## Calculated distance to the site's neighbours and change in volume per atom for point defects in crystals that contain silicon

The table lists the distance to the site's neighbours and change in volume per atom of 14 point defects in crystals that contain silicon. We calculate all values with SevenNet-0 in SevenNet.

```
crystal,crystal structure,defect,mean distance to neighbours (Å),change in volume (%)
SiO2,I-42d,"Ga-doped, +1% biaxial strain in the (001) plane, cell of 24 atoms",1.82,2.45
Ti3TaSi8,Amm2,4.17% Sb,2.73,1.67
SiGeO4,Pmmm,25% Fe,1.94,1.61
SiPbO3,cubic perovskite,"F-doped, cell of 40 atoms",2.14,1.56
TiPtSi,Pnma,12.5% As,2.65,0.97
SrSi6N8,Imm2,12.5% C,1.73,0.62
Si14GeC,P3m1,"Ga-doped, cell of 64 atoms",2.40,0.40
PdPt3Si3Ge,Pm,8.33% Al,2.64,0.33
Si2GeC,Cmm2,12.5% As,2.42,-0.03
Si3SnC4,P3m1,6.25% N,1.95,-0.33
SiC,I-4m2,"N-doped, +1% biaxial strain in the (001) plane, cell of 32 atoms",1.91,-0.39
V2SiC,R-3m,14.3% N,1.98,-1.03
Ti3MoSi3Ge,Pmm2,"8.33% Ga, −2.4% biaxial strain in the (001) plane",2.78,-1.05
SiGeSn2C4,P-4m2,"Ga-doped, cell of 32 atoms",2.08,-1.23
```

The change in volume per atom ranges from -1.23 % for Ga-doped SiGeSn2C4 up to 2.45 % for Ga-doped SiO2. Sorting the crystals by change in volume per atom does not bring the distance to the site's neighbours into any clear order. The mean change in volume per atom is 1.87 % for the 3 crystals that contain oxygen, compared with -0.01 % for the rest of the table. V2SiC with 14.3% N and Ti3MoSi3Ge with 8.33% Ga have nearly the same change in volume per atom (-1.03 % and -1.05 %), but their distances to the site's neighbours differ clearly (1.98 Å and 2.78 Å).